Each of the 16 crystals with the Heusler structure that contain nickel in the table was calculated with PBEsol in VASP, and the columns give the linear thermal expansion coefficient at 300 K and elastic constant C11 that came out.

| crystal | linear thermal expansion at 300 K (×10⁻⁶/K) | C11 (GPa) |
|---|---|---|
| TaGaNi2 | 11.20 | 233.80 |
| NbAlNi2 | 11.31 | 238.46 |
| TaInNi2 | 11.67 | 235.19 |
| LiNi2Si | 11.82 | 202.57 |
| ZrInNi2 | 11.83 | 212.68 |
| ScAlNi2 | 12.28 | 205.40 |
| HfNi2Sn | 12.84 | 212.28 |
| ScInNi2 | 13.21 | 184.05 |
| NbGaNi2 | 13.39 | 224.40 |
| AlGaNi2 | 13.46 | 208.37 |
| ZrNi2Sn | 13.75 | 206.08 |
| ScGaNi2 | 14.04 | 193.07 |
| Ni2AgSn | 14.70 | 169.06 |
| LuNi2Sn | 14.72 | 186.90 |
| VGaNi2 | 14.85 | 211.64 |
| MgNi2Sb | 20.21 | 158.98 |

Most crystals with a higher elastic constant C11 show a smaller linear thermal expansion coefficient at 300 K, but this holds as a tendency rather than a rule. Compare VGaNi2 with ScInNi2. Although VGaNi2 has a higher elastic constant C11 (211.64 GPa versus 184.05 GPa), its linear thermal expansion coefficient at 300 K is larger (14.85 ×10⁻⁶/K versus 13.21 ×10⁻⁶/K). Another exception appears when NbGaNi2 is compared with LiNi2Si. Although NbGaNi2 has the higher elastic constant C11 of the two (224.40 GPa versus 202.57 GPa), its linear thermal expansion coefficient at 300 K of 13.39 ×10⁻⁶/K is larger than the value of 11.82 ×10⁻⁶/K found for LiNi2Si. The series ScAlNi2 12.28 ×10⁻⁶/K, ScGaNi2 14.04 ×10⁻⁶/K, ScInNi2 13.21 ×10⁻⁶/K replaces one element by the one below it in its group, yet the linear thermal expansion coefficient at 300 K goes up at some steps and down at others. In the linear thermal expansion coefficient at 300 K column the two ends are MgNi2Sb and TaGaNi2: MgNi2Sb has the largest linear thermal expansion coefficient at 300 K with 20.21 ×10⁻⁶/K, and TaGaNi2 the smallest linear thermal expansion coefficient at 300 K with 11.20 ×10⁻⁶/K.